## Table of crystals of three elements with maximum zone-centre phonon frequency without LO shift, Young's modulus and bulk modulus

The numbers below are calculated, not measured: maximum zone-centre phonon frequency without LO shift, Young's modulus and bulk modulus for 13 crystals of three elements, obtained with MACE-MPA-0+D3(BJ) in MACE.

| crystal | structure | max. phonon at Γ, no LO shift (cm⁻¹) | Young's modulus (GPa) | bulk modulus (GPa) |
|---|---|---|---|---|
| SiGeO4 | Cmmm | 879 | 420.7 | 258.3 |
| La2Si2O7 | Fd-3m | 687 | 267.6 | 207.4 |
| ScAl3O6 | Cm | 908 | 175.3 | 184.5 |
| ScGaO3 | C2/m | 700 | 178.4 | 154.2 |
| Mg2Ge3O8 | C2/m | 728 | 143.0 | 142.5 |
| BaSnO3 | cubic perovskite | 591 | 217.4 | 140.5 |
| MgZn4O5 | R3m | 566 | 113.0 | 135.6 |
| SrCa2Se3 | P-3m1 | 254 | 82.9 | 52.4 |
| Sn4SeS7 | R3m | 326 | 73.5 | 51.8 |
| Ti2Sn3S10 | C2/m | 347 | 67.4 | 47.6 |
| Zr2Hf3S10 | P-3m1 | 331 | 62.8 | 46.1 |
| ZnSn3O4 | Amm2 | 495 | 42.6 | 39.2 |
| GeSn2Se6 | C2/m | 213 | 36.6 | 26.4 |

Maximum zone-centre phonon frequency without LO shift and bulk modulus broadly move in the same direction in this set: a higher maximum zone-centre phonon frequency without LO shift tends to come with a higher bulk modulus. Compare ZnSn3O4 with SrCa2Se3. Although ZnSn3O4 has the higher maximum zone-centre phonon frequency without LO shift, 495 cm⁻¹ against 254 cm⁻¹, its bulk modulus of 39.2 GPa is lower than that of SrCa2Se3, 52.4 GPa. If you take the 8 entries that contain oxygen, their maximum zone-centre phonon frequency without LO shift averages 694 cm⁻¹. For the others the average is 294 cm⁻¹.